**Crystals of space group C2/m and their formation energies**

In this section we compare 6 crystals of space group C2/m. With RPA@r2SCAN in VASP, we calculate their formation energies, which the table lists. We first relax all structures with r2SCAN and then carry out the calculations on them. We do not calculate the mean atomic mass. We take it from the formula of each crystal.

| crystal | mean atomic mass (u) | formation energy (eV/atom) |
|---|---|---|
| MgBi2O6 | 60 | -1.21 |
| Ca2AgO3 | 39 | -2.15 |
| CaCu2Sn2 | 81 | -0.34 |
| MgSb2O6 | 40 | -1.77 |
| MgAs2O6 | 30 | -1.72 |
| WAs2 | 111 | -0.12 |

Most crystals follow one pattern here: the higher the mean atomic mass, the higher the formation energy. The trend breaks for Ca2AgO3 and MgAs2O6. Although the mean atomic mass of Ca2AgO3 is higher (39 u, compared with 30 u for MgAs2O6), the formation energy of Ca2AgO3 is lower (-2.15 eV/atom, compared with -1.72 eV/atom).